**Table of calculated distance to the site's neighbours, maximum gap near the Fermi level and change in volume per atom: point defects in crystals that contain phosphorus**

The following table gives the distance to the site's neighbours, maximum gap near the Fermi level and change in volume per atom of 7 point defects in crystals that contain phosphorus, as calculated in VASP with r2SCAN.

```
crystal      crystal structure                      defect  mean distance to neighbours (Å)  max. gap near the Fermi level (eV)  change in volume (%)
BP                 zinc blende   S-doped, cell of 32 atoms                           1.9918                                1.45                  −0.2
B5As2P3                   Imm2                     6.67% S                           2.0193                                1.12                   0.0
Al5InP6                   C222  Si-doped, cell of 24 atoms                           2.4717                                1.27                   1.0
Al2AsP                      Cm  Cd-doped, cell of 36 atoms                           2.5843                                1.52                   1.1
Al5SbAs3P                  R3m  Sn-doped, cell of 40 atoms                           2.5867                                0.69                   1.3
AlGa2As2P                 Imm2  Sb-doped, cell of 30 atoms                           2.5944                                1.65                   1.7
Al3In2As3P2                R3m  Te-doped, cell of 30 atoms                           2.7391                                1.05                   2.6
```

At the upper end of the distance to the site's neighbours values is Te-doped Al3In2As3P2, with 2.7391 Å. At the lower end is S-doped BP, with 1.9918 Å. The order of the crystals by distance to the site's neighbours matches their order by change in volume per atom exactly.